Listed below are 11 films with (010) faces together with their electron affinity, band gap and ionisation energy, as calculated in GPAW at the HSE06@PBE level. Structural relaxation was carried out earlier with PBE and not repeated for these calculations.

| crystal | crystal structure | film | electron affinity (eV) | band gap (eV) | ionisation energy (eV) |
|---|---|---|---|---|---|
| ZrHfO4(010) | Cmmm | 13.8 Å | 3.15 | 5.45 | 8.600 |
| HfO2(010) | Pca2_1 | 15.1 Å | 2.94 | 5.30 | 8.235 |
| SiGeO4(010) | Cmmm | 12.4 Å | 5.28 | 3.89 | 9.164 |
| NaNO2(010) | Imm2 | 13.7 Å | 3.67 | 3.87 | 7.545 |
| ZnCd2Se2S(010) | Cm | 4.2 Å | 3.53 | 2.98 | 6.512 |
| GeSnO4(010) | Cmmm | 6.6 Å | 6.36 | 2.71 | 9.071 |
| HfGeO4(010) | Cmmm | 10.0 Å | 5.73 | 2.54 | 8.278 |
| BaAg2SnSe4(010) | I222 | 7.7 Å | 3.90 | 2.44 | 6.334 |
| AlGaTlP3(010) | Imm2 | 8.0 Å | 3.78 | 1.80 | 5.577 |
| Pb3TeSeS(010) | Imm2 | 6.3 Å | 3.04 | 1.74 | 4.784 |
| Si2Sn(010) | Imm2 | 18.6 Å, H-capped | 3.69 | 1.02 | 4.714 |

The largest band gap in the table belongs to ZrHfO4(010), at 5.45 eV, and the smallest to Si2Sn(010), at 1.02 eV. As a general trend, a crystal with a larger band gap tends to have a higher ionisation energy too. One case running against this is HfO2(010), whose band gap (5.30 eV) exceeds that of GeSnO4(010) (2.71 eV) while its ionisation energy (8.235 eV) is lower than that of GeSnO4(010) (9.071 eV). If we separate out the 6 crystals that contain oxygen, their mean band gap comes to 3.96 eV, compared with 2.00 eV for the rest.